### Results for crystals of two elements: Young's modulus and elastic constant C11

We calculated the Young's modulus and elastic constant C11 of 14 crystals of two elements with LDA, using CP2K 2026.2, and collect the results here.

```
crystal,structure,Young's modulus (GPa),C11 (GPa)
TiB2,P6/mmm,637.65,708.77
SnS2,Fd-3m,74.94,74.12
CoGe,P2_13,230.26,287.08
BAs,P-6m2,99.98,356.02
Si5C,P3m1,160.69,175.19
SiGe,R-3m,148.94,175.59
CdSe2,Pa-3,59.41,89.62
SiSe2,P3_221,31.88,43.20
SiS2,P3_221,49.91,56.52
BSb,P-6m2,77.87,268.37
CdAg,CsCl type,63.52,114.48
SiSn7,P-43m,76.18,79.28
MoTe2,P6_3/mmc,78.94,137.18
MgS,wurtzite,52.75,87.24
```

There is a tendency for the Young's modulus and the elastic constant C11 to rise together, so a higher Young's modulus usually comes with a higher elastic constant C11. Compare SnS2 and CdSe2. The Young's modulus is higher for SnS2 (74.94 GPa against 59.41 GPa), but the elastic constant C11 of SnS2 is lower (74.12 GPa against 89.62 GPa), contrary to the trend. Si5C and BAs also go against the tendency. The Young's modulus of Si5C is higher (160.69 GPa against 99.98 GPa), but its elastic constant C11 (175.19 GPa) is lower than that of BAs (356.02 GPa). Crystals that contain boron, 3 in this table, average 271.83 GPa in Young's modulus, while the others average 93.40 GPa. The Young's modulus spans from 31.88 GPa for SiSe2 to 637.65 GPa for TiB2.